Listed here are 15 crystals that contain tin together with their volume per atom and density, which were obtained from PET-OMat-S calculations in UPET. The column of mean atomic masses is derived from the formulas rather than computed.

```
crystal             volume per atom (Å³)  mean atomic mass (u)  density (g/cm³)
Si7SnC8 (R3m)                     11.170                 25.71             3.82
TaSi5SnC5 (P3m1)                  12.834                 41.68             5.39
SnPbO3 (P4mm)                     14.310                 74.78             8.68
ZnSnO2 (Pm)                       16.163                 54.02             5.55
Ag5AuSn2 (Pmm2)                   19.433                121.72            10.40
CoCu2AuSn4 (P3m1)                 19.651                107.23             9.06
Si11Sn (Cm)                       21.462                 35.64             2.76
LaPt2GeSn (Pmm2)                  21.567                144.08            11.09
Si3Ge5Sn2 (R3m)                   24.984                 68.48             4.55
Sn4Se3S5 (Cm)                     25.594                 72.67             4.71
Mg3SnTe2Se2 (Pmmm)                25.725                 75.60             4.88
SiGeSn2 (Cm)                      28.866                 84.53             4.86
Ge2Sn3 (Cm)                       31.377                100.28             5.31
SnPb4Te4Se (Imm2)                 33.931                153.69             7.52
Sn3Sb4 (P6_3/m)                   38.927                120.45             5.14
```

Among these crystals, LaPt2GeSn has the highest density, 11.09 g/cm³, and Si11Sn the lowest density, 2.76 g/cm³. Moving to entries with a higher density, one usually finds that the mean atomic mass is higher as well. An exception is SnPbO3: its density (8.68 g/cm³) is higher than that of Sn3Sb4 (5.14 g/cm³), yet its mean atomic mass, 74.78 u, is lower than that of Sn3Sb4 (120.45 u). Despite its heavier atoms, Sn3Sb4 is less dense than SnPbO3. The reason is the larger room each atom of Sn3Sb4 occupies, 38.927 Å³ compared with 14.310 Å³, since density is mean atomic mass over volume per atom. ZnSnO2 and SiGeSn2 provide a further exception: with 5.55 g/cm³, the density of ZnSnO2 is higher than the 4.86 g/cm³ of SiGeSn2, while the mean atomic mass of ZnSnO2, at 54.02 u, is lower than that of SiGeSn2 (84.53 u). Although its atoms are heavier, SiGeSn2 is the less dense of the two, because they take up more room, with a volume per atom of 28.866 Å³ against 16.163 Å³ for ZnSnO2. Density is the mean atomic mass divided by the volume per atom, and here the difference in volume outweighs the difference in mass. Close agreement in density between TaSi5SnC5 (5.39 g/cm³) and Ge2Sn3 (5.31 g/cm³) is not matched by their mean atomic mass, which is 41.68 u and 100.28 u. The 5 crystals that contain silicon have a mean density of 4.28 g/cm³, compared with 7.23 g/cm³ for the rest.